Crystals of space group Pmm2: calculated density of states near the Fermi level, density and volume per atom

For this exercise we take 17 crystals of space group Pmm2 and tabulate their density of states near the Fermi level, density and volume per atom, values that were calculated with rev-vdW-DF2 using CP2K 2026.2. Only the mean atomic mass does not stem from the calculations, since the formula already determines it.

\begin{tabular}{lrrrr}
\hline
crystal & mean atomic mass (u) & DOS within 0.2 eV of the Fermi level (states/eV per atom) & density (g/cm³) & volume per atom (Å³) \\
\hline
Al2Ga2PN3 & 33 & 0.04 & 4.21 & 13.14 \\
Al2In2PN3 & 45 & 0.08 & 4.86 & 15.23 \\
Cd2Sn2Te3Se & 116 & 0.21 & 6.40 & 29.99 \\
TiNbN2 & 42 & 0.61 & 6.75 & 10.38 \\
SiPbC2 & 65 & 0.33 & 6.77 & 15.91 \\
HfTiMo2Si4 & 66 & 0.53 & 7.01 & 15.71 \\
Hg3SnTeS3 & 118 & 0.28 & 8.06 & 24.31 \\
CdHg3TeS3 & 117 & 0.42 & 8.36 & 23.30 \\
Cu6SnSb & 78 & 0.24 & 8.53 & 15.14 \\
TiNbW2Si4 & 78 & 0.50 & 8.53 & 15.11 \\
TaNbP2 & 84 & 0.20 & 8.73 & 15.97 \\
ZrHfTa2Si4 & 93 & 0.49 & 9.06 & 17.05 \\
Ag3As & 100 & 0.32 & 9.13 & 18.12 \\
Ag6SnSb & 111 & 0.25 & 9.37 & 19.67 \\
NiRu3 & 90 & 1.04 & 11.55 & 13.01 \\
Au6SnSb & 178 & 0.33 & 14.54 & 20.31 \\
TaWCN & 98 & 0.09 & 15.28 & 10.62 \\
\hline
\end{tabular}

No clear connection between the density and the density of states near the Fermi level can be read from these values. Taking the 3 crystals that contain phosphorus as one group, we find a mean density of states near the Fermi level of 0.11 states/eV per atom, and for all other crystals 0.40 states/eV per atom.